**Crystals that contain germanium: transverse speed of sound, bulk modulus, Poisson's ratio and mean nearest-neighbour distance**

The following 10 crystals that contain germanium were calculated with SevenNet-l3i5, using SevenNet. For each crystal the table shows the transverse speed of sound, bulk modulus, Poisson's ratio and mean nearest-neighbour distance.

\begin{tabular}{lrrrrr}
\hline
crystal & structure & transverse speed of sound (km/s) & bulk modulus (GPa) & Poisson's ratio & mean nearest-neighbour distance (Å) \\
\hline
MgZn3Ge4O12 & C2 & 2.7 & 62.0 & 0.27 & 1.8151 \\
LaTaGe2O8 & I-4m2 & 3.0 & 162.1 & 0.34 & 1.8576 \\
HfSiGe2O8 & Pmmm & 4.2 & 221.4 & 0.28 & 1.8912 \\
ZrSi3Ge2C2 & Pm & 2.4 & 116.2 & 0.40 & 2.0204 \\
Ni3PtSi3Ge & Pm & 2.4 & 156.1 & 0.36 & 2.3353 \\
Cd4Si3GeAs4P4 & P1 & 2.2 & 61.6 & 0.34 & 2.3884 \\
Fe3Rh3SiGe2 & P-6 & 2.2 & 168.9 & 0.39 & 2.4637 \\
Pd6Si5Ge & P4mm & 1.3 & 131.9 & 0.45 & 2.4881 \\
SiGe2Pb & P-4m2 & 1.8 & 64.4 & 0.36 & 2.5271 \\
GeSb2Te2Se2 & R-3m & 1.4 & 48.9 & 0.38 & 2.9021 \\
\hline
\end{tabular}

The mean nearest-neighbour distance is largest for GeSb2Te2Se2 (2.9021 Å) and smallest for MgZn3Ge4O12 (1.8151 Å). Crystals with a higher transverse speed of sound mostly have a smaller mean nearest-neighbour distance, though this is a tendency and not a strict rule. The trend does not hold for HfSiGe2O8 and MgZn3Ge4O12. The transverse speed of sound is 4.2 km/s for HfSiGe2O8 and 2.7 km/s for MgZn3Ge4O12, while the mean nearest-neighbour distance is 1.8912 Å and 1.8151 Å respectively, so the mean nearest-neighbour distance of HfSiGe2O8 is larger.